Crystals of space group P4/mmm that contain oxygen: net spin moment per atom and volume per atom

Calculated with PBE in VASP 6.6.1: net spin moment per atom and volume per atom for 15 crystals of space group P4/mmm that contain oxygen. Mean atomic mass is not a calculated result. It follows from the formula.

| crystal | net moment per atom (μB) | volume per atom (Å³) | mean atomic mass (u) |
|---|---|---|---|
| LiMg6FeO8 | 0.22 | 9.45 | 21 |
| LiScMn2O4 | 0.80 | 10.61 | 28 |
| Sr2MnCoO6 | 0.54 | 11.32 | 39 |
| Nd2TiAlO6 | 0.68 | 11.49 | 46 |
| Sr2TiMnO6 | 0.30 | 11.78 | 37 |
| AlRuBi2O6 | 0.10 | 11.82 | 64 |
| CaFeO2 | 0.78 | 11.98 | 32 |
| Sr2FePtO6 | 0.46 | 12.41 | 52 |
| Ba2VFeO6 | 0.39 | 12.83 | 48 |
| MnCd3O4 | 0.00 | 13.12 | 57 |
| Ba2CeNbO6 | 0.03 | 16.19 | 60 |
| DyBi2ClO4 | 0.63 | 17.33 | 85 |
| EuBi2BrO4 | 0.75 | 18.34 | 89 |
| NdBi2BrO4 | 0.37 | 18.52 | 88 |
| EuBi2IO4 | 0.75 | 19.39 | 95 |

The volume per atom of EuBi2IO4, 19.39 Å³, is the largest in the table. That of LiMg6FeO8, 9.45 Å³, is the smallest. On the whole, volume per atom follows mean atomic mass: the higher the mean atomic mass, the larger the volume per atom, with exceptions.

Compare Nd2TiAlO6 and CaFeO2. Nd2TiAlO6 has a higher mean atomic mass (46 u vs 32 u), but its volume per atom is smaller: 11.49 Å³ vs 11.98 Å³. Volume per atom averages 17.08 Å³ over the 5 crystals that contain bismuth and 12.12 Å³ over the remaining ones.